Here we look at 11 crystals that contain gallium. Their formation energy and density, as listed below, are results of calculations with PET-OMat-S+D3(BJ), performed in UPET 0.3.1.

| crystal | structure | formation energy (eV/atom) | density (g/cm³) |
|---|---|---|---|
| GaIn3Se4 | P3m1 | −0.4897 | 5.37 |
| Sc3GaN4 | C2/m | −1.6093 | 4.97 |
| Ga2In4Se3S3 | Cm | −0.5188 | 5.28 |
| Ga5InTe6 | Cm | −0.3025 | 5.54 |
| Ga4As3P | P-43m | −0.3123 | 4.99 |
| Al2GaP3 | Cm | −0.5201 | 2.96 |
| Ga2AsP | P3m1 | −0.3365 | 4.73 |
| Ga5Sb4As | I-4 | −0.1214 | 5.49 |
| Al2GaSb2P | P3m1 | −0.1617 | 4.27 |
| GaIn5P6 | P3m1 | −0.2052 | 4.66 |
| AlGa4In3Te8 | P3m1 | −0.2888 | 5.46 |

- The formation energy ranges from −1.6093 eV/atom for Sc3GaN4 to −0.1214 eV/atom for Ga5Sb4As.
- For the crystals listed, density and formation energy appear to be unrelated.
- Although Sc3GaN4 and Ga4As3P have almost equal density, 4.97 g/cm³ and 4.99 g/cm³, their values of formation energy are clearly different, −1.6093 eV/atom and −0.3123 eV/atom.